### Crystals of three elements, calculated Debye temperature, elastic constant C33, volume per atom and minimum optical phonon frequency

Each row gives Debye temperature, elastic constant C33, volume per atom and minimum optical phonon frequency for one of 14 crystals of three elements. The values come from PET-MAD-S 1.6 calculations in UPET 0.3.1.

```
crystal            elastic Debye temperature (K)  C33 (GPa)  volume per atom (Å³)  min. optical phonon at Γ (cm⁻¹)
Mg2CdBi2 (P-3m1)                             112         70                  28.6                            52.22
AgHF2 (R-3m)                                 121         89                  13.8                           114.22
Mg3Hg2Te5 (I-4m2)                            150         46                  34.4                            19.71
Zn3Te2Se (I-4m2)                             243         73                  26.5                            58.47
Zn6Se5S (P3m1)                               285        123                  22.2                            33.47
TaWGe (P3m1)                                 291        392                  17.0                            84.86
Ba2HF3 (R3m)                                 297         92                  19.9                            67.97
LiSbS2 (R-3m)                                322         68                  20.4                           −44.65
Ge4SeS7 (R3m)                                338        122                  19.9                            82.00
WSiAs (P4/nmm)                               379        342                  15.3                           116.32
CdGeN2 (R3m)                                 393        308                  13.6                            93.88
Al7As6P (R3)                                 398        140                  22.6                           104.74
WMoC (I-4m2)                                 473        467                  12.4                           109.71
Zr3CN (R-3)                                  531        312                  14.9                           159.97
```

Where the minimum optical phonon frequency is higher, the elastic constant C33 is mostly higher too. AgHF2 and TaWGe go against this tendency. AgHF2 has the higher minimum optical phonon frequency of the two (114.22 cm⁻¹ against 84.86 cm⁻¹). Yet its elastic constant C33 is lower: 89 GPa against 392 GPa.

Negative values in the table stand for imaginary phonon frequencies. An imaginary frequency means that the structure is not stable in this form.